We calculate maximum atomic spin moment and change in volume per atom for 9 point defects in crystals that contain chromium with PBEsol, running VASP, and list the results below.

```
crystal	crystal structure	defect	max. spin moment of an atom (μB)	change in volume (%)
Ti2CrCN2	P-3m1	S-doped, cell of 24 atoms	2.25	3.609
TaCrC2	R-3m	14.3% Mn	2.07	-0.343
Li2Cr3TeO8	R-3m	W-doped, cell of 28 atoms	2.80	3.429
ZrTi3Cr2N6	P2/m	16.7% C	1.96	0.757
CaCr2O4	spinel	Cd-doped, cell of 28 atoms	2.81	2.601
CrNiO4	Cmcm	16.7% Nb	1.35	1.155
Mg6ZnCrO8	P4/mmm	P-doped, cell of 32 atoms	3.21	5.813
Nb2Cr2CN	P4mm	Fe-doped, cell of 24 atoms	1.17	-0.247
Cr2CdSe4	spinel	Pb-doped, cell of 28 atoms	2.97	3.297
```

We see a general tendency for a larger change in volume per atom to go with a larger maximum atomic spin moment. S-doped Ti2CrCN2 and Cd-doped CaCr2O4 do not fit the tendency. With the larger change in volume per atom (3.609 % against 2.601 %), S-doped Ti2CrCN2 still has the smaller maximum atomic spin moment (2.25 μB against 2.81 μB). Likewise, the comparison of CrNiO4 with 16.7% Nb with TaCrC2 with 14.3% Mn runs against the tendency. CrNiO4 with 16.7% Nb has the larger change in volume per atom, 1.155 % compared with -0.343 %, but its maximum atomic spin moment of 1.35 μB is smaller than the 2.07 μB we compute for TaCrC2 with 14.3% Mn.